Maximum atomic spin moment and formation energy of crystals that contain gallium

For this table I ran VASP with PBE on 12 crystals that contain gallium and took their maximum atomic spin moment and formation energy from the output. Unlike the other columns, the mean atomic mass needs no calculation. The formula determines it.

```
crystal      structure  max. spin moment of an atom (μB)  formation energy (eV/atom)  mean atomic mass (u)
Mn3GaFe3Ge        P4mm                               2.1                      -0.083                 59.34
GaCo3Cu          P2_13                               1.4                       0.097                 62.01
GaNi2Sn3         Fd-3m                               0.0                      -0.026                 90.54
LaGaFe2Sn2      P2_1/m                               1.8                      -0.279                 92.96
HfVGa4            Pmmm                               0.8                      -0.135                 84.72
Ga2CoTe4         P-42m                               1.9                      -0.179                101.25
Hf6Ga16Ni7       Fm-3m                               0.0                      -0.450                 89.56
V3GaPd12         P-6m2                               1.2                      -0.309                 93.72
ZrCr6Al4Ga2       Immm                               0.1                      -0.139                 50.04
LaGa3Fe10         Fmm2                               2.4                      -0.131                 64.75
Ti6Ga16Co7       Fm-3m                               0.0                      -0.367                 62.60
GaTl2Ni3      P6_3/mmc                               0.0                       0.101                109.09
```

I can't find any clear relation between mean atomic mass and maximum atomic spin moment in this table. If I take only the 3 crystals that contain iron, the maximum atomic spin moment averages 2.1 μB. The others average 0.6 μB.